This table reports calculated mean nearest-neighbour distance and surface energy for 11 films that contain molybdenum. The calculations used SevenNet-l3i5 in SevenNet.

| crystal | crystal structure | film | mean nearest-neighbour distance (Å) | surface energy (J/m²) |
|---|---|---|---|---|
| MoSi2(001) | I4/mmm | 7.8 Å | 2.6305 | 1.66 |
| W2Mo(110) | C2/m | 9.0 Å | 2.6465 | 4.22 |
| MoSiGe(110) | I4mm | 6.9 Å | 2.5799 | 1.39 |
| MoP(11-20) | WC type | 8.0 Å | 2.4085 | 1.72 |
| MoP2(100) | Cmc2_1 | 9.4 Å | 2.2570 | 1.58 |
| Al2Mo(010) | Cmmm | 18.2 Å | 2.6457 | 2.00 |
| MoN(11-20) | WC type | 8.5 Å | 2.1197 | 1.63 |
| MoGe2(001) | Pnma | 8.5 Å | 2.5786 | 1.86 |
| Pt2Mo(001) | Immm | 12.5 Å | 2.7351 | 2.04 |
| WMoN(100) | I-4m2 | 4.2 Å | 2.0338 | 1.55 |
| TiMo(100) | Cmmm | 14.3 Å | 2.6812 | 2.13 |

The data show a tendency for the surface energy to be higher in crystals whose mean nearest-neighbour distance is larger. MoSiGe(110) and MoN(11-20) run counter to this trend. The mean nearest-neighbour distance is 2.5799 Å for MoSiGe(110) and 2.1197 Å for MoN(11-20), whereas the surface energy is 1.39 J/m² and 1.63 J/m², so that the surface energy of MoSiGe(110) is lower despite its larger mean nearest-neighbour distance.